**Calculated mean nearest-neighbour distance and density of crystals that contain tellurium**

For 8 crystals that contain tellurium, the mean nearest-neighbour distance and density were calculated with PBE+D3(BJ) in VASP 6.6.1 and are given below. The mean atomic mass follows directly from the composition and is not a calculated quantity.

```
crystal	structure	mean atomic mass (u)	mean nearest-neighbour distance (Å)	density (g/cm³)
GaInTe2	P3m1	109.9	2.695	5.603
Na4Au2TeC	Amm2	78.2	2.471	5.678
In2Te3	Imm2	122.5	2.788	5.768
HgPbTeSe	P6_3mc	153.6	2.813	7.242
Hf4TeSe7	Pm	116.2	2.678	7.772
Hf4Te3Se5	Cm	124.3	2.715	7.975
ReMoTe2S2	Cm	100.2	2.492	8.341
Re2WMoTe8	Pm	139.4	2.698	9.474
```

The mean atomic mass follows the mean nearest-neighbour distance in most cases: a larger mean nearest-neighbour distance, a higher mean atomic mass. In2Te3 has a larger mean nearest-neighbour distance than Re2WMoTe8, 2.788 Å against 2.698 Å, but a lower mean atomic mass, 122.5 u against 139.4 u. This runs against the trend.

Synthesisability is outside the scope of these calculations, and some entries are hypothetical.